Calculated density and volume per atom of crystals of space group Cmmm

For 17 crystals of space group Cmmm, density and volume per atom were calculated with PET-OMAD-S, using UPET. The mean atomic mass follows directly from the composition and was not calculated.

\begin{tabular}{lrrr}
\hline
crystal & density (g/cm³) & mean atomic mass (u) & volume per atom (Å³) \\
\hline
AlIn & 5.5 & 71 & 21.53 \\
CuPd3 & 11.5 & 96 & 13.85 \\
Hf2NbN3 & 12.2 & 82 & 11.12 \\
LaSc3N4 & 5.3 & 41 & 12.89 \\
SrLaCuO4 & 6.4 & 51 & 13.07 \\
SnPb3Se4 & 7.8 & 132 & 27.93 \\
W3S8 & 6.0 & 73 & 20.23 \\
HfTi3N4 & 8.0 & 47 & 9.86 \\
ZrHf & 10.3 & 135 & 21.70 \\
MgW & 10.4 & 104 & 16.62 \\
MgZnF4 & 4.1 & 28 & 11.32 \\
NbWSe4 & 7.6 & 99 & 21.67 \\
BiPO4 & 7.3 & 51 & 11.60 \\
VMo3 & 9.5 & 85 & 14.73 \\
HfSn3O8 & 7.5 & 55 & 12.25 \\
TiAl3 & 3.4 & 32 & 15.84 \\
HfSiSe4 & 6.3 & 87 & 22.81 \\
\hline
\end{tabular}

The largest volume per atom belongs to SnPb3Se4 (27.93 Å³), the smallest to HfTi3N4 (9.86 Å³). Where the mean atomic mass is higher, the volume per atom is usually larger too. An exception: Hf2NbN3 has a higher mean atomic mass than TiAl3 (82 u against 32 u), while its volume per atom is smaller (11.12 Å³ against 15.84 Å³). 3 crystals here contain selenium. Their volume per atom averages 24.14 Å³, against 14.76 Å³ for the others.